None of the numbers in this table were measured. They are the elastic constant C11, Young's modulus and Debye temperature of 6 crystals with the bcc structure, computed with r2SCAN in GPAW 26.7.0.

| crystal | C11 (GPa) | Young's modulus (GPa) | elastic Debye temperature (K) |
|---|---|---|---|
| W | 543.1 | 408.22 | 380.27 |
| Mo | 483.4 | 325.06 | 466.18 |
| Fe | 221.3 | 182.72 | 434.64 |
| Ti | 139.7 | 35.31 | 215.08 |
| Tl | 36.8 | 15.39 | 75.13 |
| Ba | 12.9 | 14.77 | 107.95 |

The highest elastic constant C11 belongs to W (543.1 GPa), while Ba has the lowest (12.9 GPa). Ranking by elastic constant C11 and ranking by Young's modulus agree completely for these crystals.